# On the volume per atom, density, effective electron mass and minimum direct gap of crystals that contain nitrogen

For 11 crystals that contain nitrogen, the volume per atom, density, effective electron mass and minimum direct gap were calculated with rev-vdW-DF2 using VASP, and the results are given in the following table.

```
crystal	volume per atom (Å³)	density (g/cm³)	electron mass (mₑ)	minimum direct gap (eV)
ZrNCl (R-3m)	17.3	4.5	0.86	2.1
AlB5P2N4 (P3m1)	11.6	2.4	0.85	1.0
AlBN2 (P-3m1)	12.4	2.2	0.83	2.0
GaB3P2N2 (R3m)	10.3	3.9	0.51	1.1
AlBN2 (Pmma)	11.7	2.3	0.50	2.6
InBN2 (Aem2)	11.4	5.6	0.48	1.9
Sc3AlB2N6 (Amm2)	11.5	3.2	0.41	0.6
LiBiNF (P3m1)	16.4	6.3	0.30	1.6
GaAlN2 (P3m1)	10.5	4.9	0.21	2.2
InBN2 (Pmma)	12.7	5.0	0.20	0.3
Ga2InBN4 (P3m1)	10.5	6.3	0.17	0.9
```

Splitting the table gave a mean density of 3.0 g/cm³ for the 5 crystals that contain aluminium and of 5.3 g/cm³ for the others. On the whole, where the density was higher, the effective electron mass was smaller. One exception was ZrNCl, whose density of 4.5 g/cm³ was higher than the 2.3 g/cm³ of AlBN2 (Pmma), while its effective electron mass, 0.86 mₑ, was larger than that of AlBN2 (Pmma), 0.50 mₑ.